## Formation energy and density calculated for crystals that contain iodine

I calculated the formation energy and density of 12 crystals that contain iodine with MACE-MPA-0+D3(BJ), using MACE, and collected the results in the following table.

| crystal | structure | formation energy (eV/atom) | density (g/cm³) |
|---|---|---|---|
| Cs2RbI3 | I4/mmm | -1.802 | 3.80 |
| Cs3I2Br | Cmmm | -1.894 | 4.51 |
| CsTlICl | P4mm | -1.513 | 4.58 |
| CsPbI3 | cubic perovskite | -1.288 | 4.75 |
| Zn2SbI | P3m1 | -0.174 | 4.96 |
| Cd2P3I | C2/c | -0.314 | 5.22 |
| Ba2I2O | Cmmm | -2.300 | 5.24 |
| SbI3 | R-3 | -0.707 | 5.26 |
| YIO | P4/nmm | -3.028 | 5.37 |
| CdHg3I5Br3 | Pmm2 | -0.716 | 5.82 |
| BiI3 | R-3 | -0.840 | 5.89 |
| Cd2PbI6 | R3m | -0.916 | 5.94 |

The formation energy ranged from -3.028 eV/atom for YIO to -0.174 eV/atom for Zn2SbI. Within this set of crystals, formation energy and density showed no clear connection. For the 3 crystals that contain cadmium, the mean formation energy came to -0.649 eV/atom, compared with -1.505 eV/atom for all the others.